Calculations with PBE in Quantum ESPRESSO were carried out for 6 crystals that contain ruthenium. The table gives the resulting volume per atom and density of states at the Fermi level.

\begin{tabular}{lrrr}
\hline
crystal & structure & volume per atom (Å³) & DOS at the Fermi level (states/eV per atom) \\
\hline
AlRu3W3Si2 & P-62m & 14.6 & 0.7 \\
RhRu & R-3m & 13.9 & 1.0 \\
RhRu & P2/m & 13.9 & 1.1 \\
Ba2TiRuO6 & P4/mmm & 13.1 & 0.4 \\
TiRu2BiO6 & R3 & 12.0 & 1.1 \\
VRuO4 & Cmmm & 10.2 & 0.6 \\
\hline
\end{tabular}

Within this set, the volume per atom shows no evident dependence on the density of states at the Fermi level.

Not all of the crystals considered need be obtainable in practice. Calculations of this kind do not decide the matter, and some exist only on paper.